### Table of lattice parameter a, shear modulus, elastic constant C11 and transverse speed of sound for crystals with the half-Heusler structure

For 6 crystals with the half-Heusler structure we calculated the lattice parameter a, shear modulus, elastic constant C11 and transverse speed of sound with rSCAN in GPAW, and the results are gathered in the table below.

```
crystal  a (Å)  shear modulus (GPa)  C11 (GPa)  transverse speed of sound (km/s)
TiNiGe    5.61                   95        271                              3.75
TiNiSn    5.90                   77        248                              3.25
LiZnP     5.70                   58        140                              3.94
TiPdGe    5.91                   56        193                              2.76
LiZnAs    5.91                   47        115                              3.14
NaLiS     6.18                   15         68                              2.94
```

As a rule of thumb for this table, a higher transverse speed of sound goes along with a smaller lattice parameter a, though not in every case. The tendency does not hold for LiZnP and TiNiGe. Although the transverse speed of sound of LiZnP is higher (3.94 km/s against 3.75 km/s), its lattice parameter a is larger than that of TiNiGe (5.70 Å against 5.61 Å).